**Table of work function, mean nearest-neighbour distance and surface energy for films with (001) faces**

This table contains calculated work function, mean nearest-neighbour distance and surface energy for 7 films with (001) faces. Method: LDA. Program: GPAW.

| crystal | crystal structure | film | work function (eV) | mean nearest-neighbour distance (Å) | surface energy (J/m²) |
|---|---|---|---|---|---|
| Ga2Cu(001) | P4/mmm | 5.8 Å | 4.691 | 2.59 | 1.13 |
| TiN(001) | rock salt | 6.3 Å | 3.152 | 2.03 | 1.68 |
| Al2CoRu(001) | P2_1 | 4.7 Å | 4.522 | 2.37 | 2.21 |
| Co2SiGe(001) | P2_1 | 4.5 Å | 4.893 | 2.24 | 2.30 |
| Pt(001) | fcc | 15.6 Å | 6.011 | 2.73 | 2.45 |
| Co2C(001) | Pnnm | 5.7 Å | 5.476 | 1.82 | 3.44 |
| Ru(001) | fcc | 3.7 Å | 5.108 | 2.47 | 3.52 |

TiN(001) has the smallest work function in the table, at 3.152 eV. The largest work function, 6.011 eV, is found for Pt(001). A higher surface energy mostly goes with a larger work function in this set. The tendency does not hold in every case. Compare Ru(001) and Pt(001): the former has the higher surface energy (3.52 J/m² against 2.45 J/m²), but its work function is smaller (5.108 eV against 6.011 eV).